Listed below are 9 crystals of space group Pm with their maximum zone-centre phonon frequency without LO shift, mean nearest-neighbour distance and minimum optical phonon frequency, calculated in UPET 0.3.1 at the PET-OMat-S level.

| crystal | max. phonon at Γ, no LO shift (cm⁻¹) | mean nearest-neighbour distance (Å) | min. optical phonon at Γ (cm⁻¹) |
|---|---|---|---|
| FeCo2PtB4 | 673.03 | 1.98 | 121.95 |
| NiCu2PtSi4 | 372.17 | 2.36 | 84.35 |
| ZrSiGe3SnN8 | 887.00 | 1.85 | -41.80 |
| HfSi5Ge3C3 | 811.18 | 2.07 | -41.31 |
| Ni2PdSi4Ge | 376.77 | 2.35 | 52.34 |
| Zn3Ga2Pt3 | 211.07 | 2.60 | 45.59 |
| Ga2In2SbAs3 | 236.97 | 2.57 | 39.08 |
| NiPd3Ge4 | 237.74 | 2.47 | 82.24 |
| Zn3CdSO3 | 506.94 | 2.06 | 41.21 |

In most cases, a higher maximum zone-centre phonon frequency without LO shift goes with a smaller mean nearest-neighbour distance. HfSi5Ge3C3 and FeCo2PtB4 depart from this tendency. The maximum zone-centre phonon frequency without LO shift of HfSi5Ge3C3 is higher (811.18 cm⁻¹ against 673.03 cm⁻¹), but its mean nearest-neighbour distance is larger (2.07 Å against 1.98 Å). The mean nearest-neighbour distance ranges from 1.85 Å for ZrSiGe3SnN8 to 2.60 Å for Zn3Ga2Pt3.

Phonon frequencies below zero in this table are imaginary frequencies written with a negative sign. They indicate that this form of the structure is not stable.